The table below lists the layer spacing and energy above the bulk of 10 sheets that contain cadmium, all calculated with PET-MAD-S 1.6+D3(BJ) in UPET.

```
crystal	form	layer spacing (Å)	energy above the bulk (J/m²)
Cd2SbPS6	2 layers	6.614	0.309
CdHgPCl	2 layers	6.948	0.294
CdBiClO2	2 layers	5.920	1.007
CdBr2	3 layers	6.310	0.248
CdCl2	5 layers	5.848	0.236
CdMoTeO6	2 layers	9.020	0.597
MgCdH4O4	2 layers	4.633	0.593
CaCdI4	4 layers	6.926	0.198
TiCdCl6	2 layers	5.805	0.211
CdI2	4 layers	6.859	0.234
```

There is no obvious trend linking layer spacing to energy above the bulk among these crystals. The largest layer spacing in the table belongs to CdMoTeO6, at 9.020 Å, and the smallest layer spacing to MgCdH4O4, at 4.633 Å. CdBiClO2 and CdCl2 have nearly the same layer spacing, 5.920 Å and 5.848 Å, yet their energies above the bulk differ clearly: 1.007 J/m² against 0.236 J/m².